## Calculated volume per atom, minimum direct gap and density of crystals that contain tin

Calculations with PBE+U in VASP give the volume per atom, minimum direct gap and density listed below for 6 crystals that contain tin.

```
crystal              volume per atom (Å³)  minimum direct gap (eV)  density (g/cm³)
Si2GeSnO8 (P-4m2)                  21.067                    3.163              2.5
BaZr2SnO6 (P4/mmm)                 14.858                    3.118              6.0
Sr3Ti2SnO9 (P4/mmm)                13.031                    2.774              5.3
TiSnPb2O6 (Fm-3m)                  13.350                    2.517              8.4
SrSn2PbO6 (Pmm2)                   14.108                    1.746              7.4
BaAl2SnO6 (R32)                    11.369                    0.327              5.9
```

As a general tendency, the minimum direct gap is larger where the volume per atom is larger. An exception is found in SrSn2PbO6 and Sr3Ti2SnO9: although the volume per atom of SrSn2PbO6 is larger (14.108 Å³ against 13.031 Å³), its minimum direct gap is smaller than that of Sr3Ti2SnO9 (1.746 eV against 2.774 eV). The volume per atom ranges from 11.369 Å³ for BaAl2SnO6 to 21.067 Å³ for Si2GeSnO8.

Calculations of this kind do not show whether all of these crystals can be made, and some of them exist only on paper.